We calculated the density and mean nearest-neighbour distance of 12 crystals of two elements with LDA, using CP2K 2026.2, and list them in the following table. The mean atomic mass is taken from the formulas. It is not an output of the calculations.

```
crystal	density (g/cm³)	mean nearest-neighbour distance (Å)	mean atomic mass (u)
SiSn (Imm2)	4.736	2.510	73.4
Al3S2 (R32)	2.063	2.349	29.0
AlAg (Pmmn)	7.128	2.663	67.4
Ca2Bi (I4/mmm)	5.164	3.185	96.4
YN (rock salt)	6.118	2.408	51.5
Si4Ge (C2/m)	3.077	2.338	37.0
TiGa3 (I4/mmm)	7.196	2.623	64.3
Zn3P2 (Pn-3m)	4.950	2.414	51.6
Cs2Te (P6_3/mmc)	4.923	3.715	131.1
Al2O3 (R3m)	3.842	1.848	20.4
SnC (P-6m2)	5.903	2.027	65.4
Si3N4 (I-43d)	3.536	1.735	20.0
```

The largest mean nearest-neighbour distance in the table belongs to Cs2Te (3.715 Å), the smallest mean nearest-neighbour distance to Si3N4 (1.735 Å). Crystals with a higher mean atomic mass tend to have a larger mean nearest-neighbour distance as well. Compared with YN, SnC has a higher mean atomic mass (65.4 u versus 51.5 u) and yet a smaller mean nearest-neighbour distance (2.027 Å versus 2.408 Å).